The table lists the effective electron mass and band gap of 6 crystals that contain tin, calculated with TASK in VASP 6.6.1. The crystal structures had been relaxed beforehand with HSE06.

| crystal | structure | electron mass (mₑ) | band gap (eV) |
|---|---|---|---|
| SnSiO4 | F-43m | 0.6 | 5.2 |
| Sn3N4 | P6_3/m | 0.1 | 1.3 |
| Ba2SnO4 | I4/mmm | 0.5 | 4.3 |
| BaSnO3 | cubic perovskite | 0.2 | 2.4 |
| Si3Sn3N8 | C2 | 0.3 | 2.5 |
| Si5SnN8 | Pm | 0.6 | 4.4 |

On the whole, a larger effective electron mass goes with a larger band gap.